This table gives calculated change in volume per atom and distance to the site's neighbours for 8 point defects in crystals that contain nitrogen. All values come from PBEsol calculations that we run in SIESTA 5.4.2.

| crystal | crystal structure | defect | change in volume (%) | mean distance to neighbours (Å) |
|---|---|---|---|---|
| NbN | NiAs type | 25% F | 8.361 | 2.5329 |
| Ge3N4 | I-43d | 8.33% In | 3.247 | 2.0941 |
| Li5NCl2 | R-3m | C-doped, cell of 32 atoms | 1.967 | 2.1464 |
| Li4NF | I4_1/a | C-doped, cell of 48 atoms | 1.604 | 2.1638 |
| Sc5Al2N7 | I-4m2 | 7.14% C | 1.002 | 2.0864 |
| Ga2PN | P3m1 | 25% S, −4.5% biaxial strain in the (0001) plane | 0.845 | 2.3479 |
| GaIn5N6 | P3m1 | 5.56% O | 0.715 | 2.2291 |
| BaN2 | C2/c | 25% Zr | -11.857 | 2.5177 |

The distance to the site's neighbours ranges from 2.0864 Å for Sc5Al2N7 with 7.14% C up to 2.5329 Å for NbN with 25% F. In this table, the distance to the site's neighbours and the change in volume per atom show no clear relation. With a distance to the site's neighbours of 2.5329 Å for NbN with 25% F and 2.5177 Å for BaN2 with 25% Zr, the two crystals are almost equal in this respect, yet the change in volume per atom is 8.361 % for NbN with 25% F and -11.857 % for BaN2 with 25% Zr.